### Films with (11-20) faces: mean nearest-neighbour distance and surface energy

The mean nearest-neighbour distance and surface energy in the following table were computed in LAMMPS with EAM, for 11 films with (11-20) faces.

| crystal | crystal structure | film | mean nearest-neighbour distance (Å) | surface energy (J/m²) |
|---|---|---|---|---|
| Ru(11-20) | hcp | 6.8 Å | 2.6424 | 3.16 |
| Cu4Ag3Pt(11-20) | R3m | 5.4 Å | 2.5691 | 1.49 |
| Re(11-20) | hcp | 12.4 Å | 2.7020 | 2.94 |
| AgPt(11-20) | R-3m | 5.6 Å | 2.6355 | 1.84 |
| Ag3Au(11-20) | R-3m | 5.8 Å | 2.7612 | 1.09 |
| AlAg(11-20) | R-3m | 4.4 Å | 2.7562 | 1.18 |
| CoAg(11-20) | R-3m | 4.0 Å | 2.5630 | 1.43 |
| Al2NiAg(11-20) | R3m | 8.6 Å | 2.6163 | 1.17 |
| AlCu(11-20) | WC type | 11.0 Å | 2.5540 | 1.42 |
| Zr(11-20) | hcp | 9.6 Å | 3.1016 | 1.68 |
| CoNiPt(11-20) | P3m1 | 4.0 Å | 2.4920 | 2.56 |

The mean nearest-neighbour distance does not follow the surface energy in any obvious pattern here. Ru(11-20) has the highest surface energy in the table, 3.16 J/m², and Ag3Au(11-20) the lowest, 1.09 J/m².